### Calculated minimum direct gap and effective electron mass for crystals that contain tin

The following table gives the minimum direct gap and effective electron mass for 8 crystals that contain tin. The values are results of r2SCAN calculations run in the unnamed plane-wave code. Structural relaxation had been performed separately, with rVV10, before the values reported here were computed. The column for mean atomic mass requires no calculation, since it is determined by the chemical formula.

| crystal | minimum direct gap (eV) | mean atomic mass (u) | electron mass (mₑ) |
|---|---|---|---|
| Ge4SnTe4S (R3m) | 0.86 | 95 | 0.2 |
| HfGe3Sn2O9 (P4mm) | 2.46 | 52 | 0.5 |
| ZrSn3Se8 (P-3m1) | 1.05 | 90 | 0.4 |
| GeSnS2 (Pmn2_1) | 1.42 | 64 | 0.4 |
| CdSn3O4 (P4mm) | 1.53 | 67 | 1.0 |
| GeSn3O4 (P4mm) | 1.94 | 62 | 0.3 |
| Ge3Sn5O8 (Cm) | 1.85 | 59 | 0.3 |
| GeSnS2 (Pmc2_1) | 1.55 | 64 | 0.3 |

The crystals CdSn3O4 and Ge4SnTe4S mark the two ends of the range in effective electron mass, with 1.0 mₑ and 0.2 mₑ, respectively. Within this set, the effective electron mass shows no evident dependence on the minimum direct gap. With a minimum direct gap of 1.53 eV, CdSn3O4 is nearly matched by GeSnS2 (Pmc2_1) (1.55 eV) in this respect, yet the effective electron mass differs markedly, being 1.0 mₑ for CdSn3O4 and 0.3 mₑ for GeSnS2 (Pmc2_1).